Calculations with SCAN, performed in VASP 6.6.1, provide the densities of states near the Fermi level of the 11 crystals of three elements gathered in the following table. Structural relaxation had been carried out beforehand with PBEsol, and these structures were used without change. The mean atomic mass is not a result of the calculations but follows directly from the chemical formula.

```
crystal           DOS within 0.2 eV of the Fermi level (states/eV per atom)  mean atomic mass (u)
FeCoB2 (P2_1/m)                                                         0.4                    34
Mn3ZnO4 (R-3m)                                                          0.0                    37
AlSi2Se6 (C222)                                                         0.7                    62
ZrTaSi4 (Amm2)                                                          0.4                    64
CoCuRu (P3m1)                                                           0.8                    75
TaNb2P3 (Immm)                                                          0.6                    77
Pd2SiGe (P2_1/m)                                                        0.2                    78
Hf2GeO3 (P-6m2)                                                         0.6                    80
AgHg2F3 (P-3m1)                                                         0.2                    94
Ni2AuSn (P4/mmm)                                                        0.5                   108
InAu4Bi (P-6m2)                                                         0.4                   185
```

Among these crystals, CoCuRu has the highest density of states near the Fermi level, at 0.8 states/eV per atom, while Mn3ZnO4 has the lowest, at 0.0 states/eV per atom. The mean atomic mass does not follow the density of states near the Fermi level in any recognizable way across these crystals.